### Computed volume per atom and lattice parameter c across crystals of space group P-42_1c

Below are the volume per atom and lattice parameter c for 9 crystals of space group P-42_1c, calculated with PBEsol as implemented in GPAW 26.7.0.

| crystal | volume per atom (Å³) | c (Å) |
|---|---|---|
| Bi2O3 | 16.75 | 5.55 |
| Na3PS4 | 20.82 | 7.01 |
| Ga4Te | 20.99 | 5.51 |
| Na3AsS4 | 21.43 | 7.06 |
| Na3PSe4 | 23.71 | 7.27 |
| Sc4Te | 23.86 | 6.72 |
| Na3AsSe4 | 24.22 | 7.30 |
| In4Se | 25.47 | 6.25 |
| In4Te | 27.30 | 6.15 |

Looking at the volume per atom, the extremes are In4Te at 27.30 Å³ and Bi2O3 at 16.75 Å³. The lattice parameter c does not follow the volume per atom in any clear way in this set. Despite a very similar volume per atom, 20.82 Å³ and 20.99 Å³, the lattice parameter c of Na3PS4 (7.01 Å) is clearly different from that of Ga4Te (5.51 Å).